**Crystals that contain mercury: mean nearest-neighbour distances**

Calculated mean nearest-neighbour distances of 10 crystals that contain mercury. Method PBE+D3(BJ), program SIESTA. Mean atomic mass comes from the formula alone.

| crystal | structure | mean atomic mass (u) | mean nearest-neighbour distance (Å) |
|---|---|---|---|
| Hg8Te6SeS | Amm2 | 155.08 | 2.68 |
| ZnCdHgTe3 | P3m1 | 126.86 | 2.76 |
| MgHgTeSe | R3m | 107.87 | 2.67 |
| ZnCdHgSe3 | P3m1 | 102.55 | 2.58 |
| Cd7HgTe2S6 | P3m1 | 89.69 | 2.56 |
| ZnHgS2 | P6_3mc | 82.52 | 2.38 |
| ZnCdHgS3 | P3m1 | 79.09 | 2.45 |
| CsHgF3 | cubic perovskite | 78.10 | 2.48 |
| Zn3HgS4 | P-4m2 | 65.62 | 2.38 |
| HgH4C4N2Cl2 | C2/m | 27.04 | 1.50 |

Where mean nearest-neighbour distance is larger, mean atomic mass is mostly higher as well. For CsHgF3 the mean nearest-neighbour distance is larger than for ZnHgS2 (2.48 Å, 2.38 Å), but the mean atomic mass is lower (78.10 u, 82.52 u).

ZnCdHgS3 2.45 Å, ZnCdHgSe3 2.58 Å, ZnCdHgTe3 2.76 Å: only one element changes, down a group, and mean nearest-neighbour distance increases each time. Mean nearest-neighbour distance is largest for ZnCdHgTe3 (2.76 Å) and smallest for HgH4C4N2Cl2 (1.50 Å).